Results for crystals of space group P3m1: density, density of states near the Fermi level, formation energy and mean nearest-neighbour distance

For 14 crystals of space group P3m1, density, density of states near the Fermi level, formation energy and mean nearest-neighbour distance were calculated with r2SCAN in the unnamed plane-wave code and are given in the table.

| crystal | density (g/cm³) | DOS within 0.2 eV of the Fermi level (states/eV per atom) | formation energy (eV/atom) | mean nearest-neighbour distance (Å) |
|---|---|---|---|---|
| Si3SnC2 | 3.978 | 0.04 | 0.53 | 1.989 |
| InFeAsN | 6.732 | 0.48 | 0.22 | 2.085 |
| GaCu | 7.918 | 0.29 | 0.09 | 2.537 |
| ZrMoC2 | 6.611 | 0.41 | -0.13 | 2.122 |
| TiMoC2 | 5.908 | 0.49 | -0.20 | 2.049 |
| GaIn2Sb3 | 5.555 | 0.02 | -0.22 | 2.746 |
| CdHgSn2S4 | 5.262 | 0.19 | -0.31 | 2.681 |
| Ga3PN2 | 5.278 | 0.06 | -0.35 | 2.011 |
| AlGa2As2N | 4.976 | 0.05 | -0.36 | 2.198 |
| TaVMoC3 | 9.911 | 0.54 | -0.39 | 2.152 |
| Al3NiCu | 4.825 | 0.19 | -0.46 | 2.426 |
| TiCoN2 | 5.760 | 0.44 | -0.79 | 1.911 |
| Nb2V2CN3 | 7.179 | 0.51 | -0.92 | 2.123 |
| TiNb2MoN4 | 7.729 | 0.43 | -1.13 | 2.182 |

The highest density of states near the Fermi level was found for TaVMoC3, at 0.54 states/eV per atom. The lowest density of states near the Fermi level was that of GaIn2Sb3, at 0.02 states/eV per atom. Where the density was higher, the density of states near the Fermi level was mostly higher too.

GaCu and TiMoC2 did not fit the tendency. GaCu had the higher density, 7.918 g/cm³ against 5.908 g/cm³, and still the lower density of states near the Fermi level, 0.29 states/eV per atom against 0.49 states/eV per atom. Another exception was found for GaIn2Sb3 and Al3NiCu. The density of GaIn2Sb3 was higher (5.555 g/cm³ against 4.825 g/cm³ for Al3NiCu), but its density of states near the Fermi level of 0.02 states/eV per atom was lower than the 0.19 states/eV per atom of Al3NiCu. Of the crystals listed, 4 contain gallium. Their mean density of states near the Fermi level was 0.10 states/eV per atom, that of the others 0.37 states/eV per atom.